Volume per atom, density and formation energy in crystals of space group Fdd2 from calculations

This table lists the volume per atom, density and formation energy of 6 crystals of space group Fdd2. The values were calculated with PET-OMat-S in UPET 0.3.1. The calculations did not produce the mean atomic mass. It was worked out from the formula.

| crystal | volume per atom (Å³) | density (g/cm³) | mean atomic mass (u) | formation energy (eV/atom) |
|---|---|---|---|---|
| FeCoSb4 | 20.45 | 8.1 | 100.3 | −0.090 |
| Sr3As4 | 29.33 | 4.5 | 80.4 | −0.941 |
| Sr3P4 | 26.36 | 3.5 | 55.3 | −0.967 |
| La2AlPd2 | 23.56 | 7.3 | 103.5 | −0.806 |
| TiAlAs | 16.00 | 5.2 | 49.9 | −0.538 |
| ZrSiGe | 17.56 | 6.1 | 64.0 | −0.547 |

Sr3As4 has a volume per atom of 29.33 Å³. This is the largest volume per atom in the table. TiAlAs has the smallest volume per atom, at 16.00 Å³. The volume per atom and the formation energy seem to move in opposite directions. There may be exceptions to this. Comparing FeCoSb4 and TiAlAs shows an exception. The volume per atom is larger for FeCoSb4 (20.45 Å³) than for TiAlAs (16.00 Å³). The formation energy, however, is higher for FeCoSb4 (−0.090 eV/atom) than for TiAlAs (−0.538 eV/atom).